Effective hole mass and band gap of crystals of space group R3m

The effective hole mass and band gap reported here for 11 crystals of space group R3m are calculated values. I obtained them with PBE, as implemented in CP2K, and list them in the table. Before these calculations, I had relaxed all structures with PBEsol. I obtained the mean atomic mass from the chemical formula alone, not from the calculations.

| crystal | mean atomic mass (u) | hole mass (mₑ) | band gap (eV) |
|---|---|---|---|
| MnCdTeSe | 93.5 | 0.2 | 0.6 |
| Al4InAs3P2 | 50.9 | 0.3 | 0.8 |
| HfSi4C5 | 35.1 | 0.8 | 1.1 |
| BaSrHf2O6 | 67.8 | 1.2 | 3.7 |
| ZrHfPb2O6 | 78.0 | 0.8 | 3.0 |
| Al4GaSbAs4 | 59.9 | 0.2 | 0.6 |
| Zr2NiPtSn2 | 112.3 | 0.6 | 0.8 |
| Zn3CdHgS5 | 66.9 | 0.4 | 0.8 |
| AlB4N5 | 14.0 | 1.0 | 2.7 |
| Ga5AsP4 | 54.7 | 0.2 | 1.3 |
| TiSiC2 | 25.0 | 1.4 | 1.3 |

Averaged over the 3 crystals that contain hafnium, the band gap is 2.6 eV. For the other crystals the mean is 1.1 eV. Crystals with a larger band gap tend to have a larger effective hole mass as well, although the trend is not strict. This does not hold for Ga5AsP4 and Zr2NiPtSn2. Although Ga5AsP4 has the larger band gap (1.3 eV against 0.8 eV), its effective hole mass (0.2 mₑ) is smaller than that of Zr2NiPtSn2 (0.6 mₑ). I also find the opposite behaviour for ZrHfPb2O6 and TiSiC2, where the larger band gap belongs to ZrHfPb2O6 (3.0 eV, compared with 1.3 eV for TiSiC2) but the effective hole mass of ZrHfPb2O6, 0.8 mₑ, is smaller than the 1.4 mₑ obtained for TiSiC2.